# Outward shift of the neighbours, maximum shift of a host atom and defect formation energy across silicon vacancies in crystals that contain oxygen

The rows hold 11 silicon vacancies in crystals that contain oxygen. Their outward shift of the neighbours, maximum shift of a host atom and defect formation energy are calculated values, obtained with SevenNet-l3i5+D3(BJ) in SevenNet.

\begin{tabular}{lrrrrr}
\hline
crystal & crystal structure & defect & mean outward shift of neighbours (Å) & max. shift of a host atom (Å) & defect formation energy (eV) \\
\hline
SiO2 & I-42d & Si vacancy, cell of 23 atoms & -0.14 & 0.30 & 7.357 \\
LaTaSi2O8 & I-4m2 & Si vacancy (site 1 of 2), cell of 35 atoms & -0.24 & 0.54 & 10.228 \\
Si2SnO6 & C2/c & Si vacancy, cell of 35 atoms & -0.06 & 0.34 & 14.967 \\
HfSiO4 & Cmmm & Si vacancy, cell of 23 atoms & 0.37 & 0.57 & 11.862 \\
In2Si2O7 & C2/m & Si vacancy, cell of 32 atoms & -0.03 & 0.29 & 14.995 \\
ZrSiO4 & Imm2 & Si vacancy, cell of 35 atoms & -0.19 & 2.00 & 13.091 \\
ZrHfSi2O8 & I-4m2 & Si vacancy (site 2 of 2), cell of 35 atoms & 0.09 & 0.13 & 14.694 \\
SiGeO4 & P-42\_1m & Si vacancy, cell of 23 atoms & 0.08 & 0.14 & 14.841 \\
Y2Si2O7 & C2/m & Si vacancy, cell of 32 atoms & 0.12 & 0.58 & 15.664 \\
TiSi2O6 & C222 & Si vacancy, cell of 35 atoms & -0.30 & 1.22 & 13.122 \\
SiGeN2O & Cm & Si vacancy, cell of 29 atoms & 0.11 & 0.35 & 12.748 \\
\hline
\end{tabular}

No clear link between outward shift of the neighbours and maximum shift of a host atom appears here. No crystal in the table exceeds the Si vacancy in ZrSiO4 in maximum shift of a host atom, at 2.00 Å. None falls below the Si vacancy in ZrHfSi2O8, at 0.13 Å.

Neutral defects only. Each energy assumes atoms are exchanged with the pure elements.